Table of band gaps for crystals of four elements

This table holds the band gaps that I calculated for 19 crystals of four elements. The calculations were done with HSE06 in VASP 6.6.1. For the structures, I used those obtained earlier by relaxation with r2SCAN. The mean atomic mass is not a result of the calculations. It follows directly from the formula.

| crystal | structure | band gap (eV) | mean atomic mass (u) |
|---|---|---|---|
| Hf2AlPt2Sb | I-42d | 1.4 | 149.3 |
| GeBi2Te2S2 | Cm | 0.5 | 115.7 |
| Ba3Ti2SnO9 | P4/mmm | 3.2 | 51.4 |
| Zn4PbTe4Se | R3m | 1.0 | 105.8 |
| ZnCd6HgSe8 | P1 | 1.4 | 98.3 |
| La2HS2F | P-6m2 | 2.9 | 60.3 |
| In2AgAsSe2 | I-4m2 | 0.6 | 95.1 |
| MgCdHgSe3 | P3m1 | 1.2 | 95.7 |
| Ga4As2PN | I-4 | 1.3 | 59.2 |
| ZrTiGe2O8 | Immm | 3.1 | 34.4 |
| TaNb2VO10 | Cm | 2.3 | 41.3 |
| Rb2NaRhF6 | Fm-3m | 4.5 | 41.1 |
| AlCdSbS | R3m | 1.0 | 73.3 |
| CaZr2PbO6 | Pmm2 | 4.6 | 52.6 |
| Cd4P6ICl | C2 | 1.9 | 66.5 |
| Sr2NiSeO6 | I4/m | 2.6 | 40.9 |
| Zn2CdSeS2 | I-4m2 | 2.4 | 64.4 |
| TiAlCoRu | F-43m | 0.8 | 58.7 |
| YSc3In4N8 | P3m1 | 1.9 | 49.7 |

The largest value of band gap in this set, 4.6 eV, is that of CaZr2PbO6. The smallest, 0.5 eV, is that of GeBi2Te2S2. On the whole, a higher mean atomic mass goes with a smaller band gap in this table. This does not hold for Hf2AlPt2Sb and TiAlCoRu. Although Hf2AlPt2Sb has the higher mean atomic mass (149.3 u against 58.7 u), its band gap of 1.4 eV is larger than that of TiAlCoRu, 0.8 eV.

Calculations of this kind say nothing about whether each of these crystals can be made, and some exist only on paper.